What we had here were 14 crystals of space group Pnnm, and for each of them we calculated the transverse speed of sound and volume per atom with PET-MAD-S 1.6, using UPET.

| crystal | transverse speed of sound (km/s) | volume per atom (Å³) |
|---|---|---|
| VMoN2 | 5.0 | 9.39 |
| RuMoN2 | 3.6 | 9.86 |
| TiMoN2 | 4.7 | 9.94 |
| NbMoN2 | 4.7 | 10.42 |
| HfMoN2 | 3.9 | 11.00 |
| ZrMoN2 | 4.4 | 11.22 |
| Zn2C | 3.3 | 12.36 |
| RuP2 | 4.4 | 14.64 |
| Pd2Si | 1.9 | 14.84 |
| RuAs2 | 3.8 | 16.92 |
| RuSe2 | 3.4 | 18.41 |
| OsSe2 | 3.2 | 18.58 |
| FeTe2 | 3.0 | 21.18 |
| AlS | 3.2 | 22.88 |

We saw transverse speed of sound run against volume per atom in the main, so that a larger volume per atom usually went with a lower transverse speed of sound. ZrMoN2 and RuMoN2 were among the cases that broke the trend. With 11.22 Å³, ZrMoN2 had a volume per atom that was larger than the 9.86 Å³ of RuMoN2, and still its transverse speed of sound of 4.4 km/s was higher than the 3.6 km/s of RuMoN2.